Listed below are 10 crystals of three elements with their shear modulus and elastic constant C12, as obtained from PBE calculations in the unnamed code.

| crystal | structure | shear modulus (GPa) | C12 (GPa) |
|---|---|---|---|
| TaWSe8 | P422 | 24.88 | 42.71 |
| Cs2TiCl6 | Fm-3m | 4.27 | 6.27 |
| InAgO2 | R-3m | 31.09 | 63.95 |
| In2AsP | P-4m2 | 27.58 | 23.04 |
| WMo3N4 | P-3m1 | 212.57 | 213.40 |
| K2WCl6 | Fm-3m | 5.77 | 9.60 |
| MgZn2Te3 | P3m1 | 17.81 | 26.61 |
| V2In4O7 | P-3m1 | 9.01 | 37.11 |
| MgZn2O3 | P3m1 | 42.87 | 94.51 |
| CaSiGe | R3m | 42.52 | 29.50 |

In general, a higher shear modulus goes with a higher elastic constant C12 in this table, although the relation does not hold for every pair. Against this tendency, the elastic constant C12 of In2AsP (23.04 GPa) is lower than that of V2In4O7 (37.11 GPa), even though the shear modulus of In2AsP (27.58 GPa) is higher than that of V2In4O7 (9.01 GPa). An additional exception is observed when CaSiGe is compared with TaWSe8. The shear modulus of CaSiGe is higher (42.52 GPa against 24.88 GPa), whereas its elastic constant C12 (29.50 GPa) is lower than that of TaWSe8 (42.71 GPa).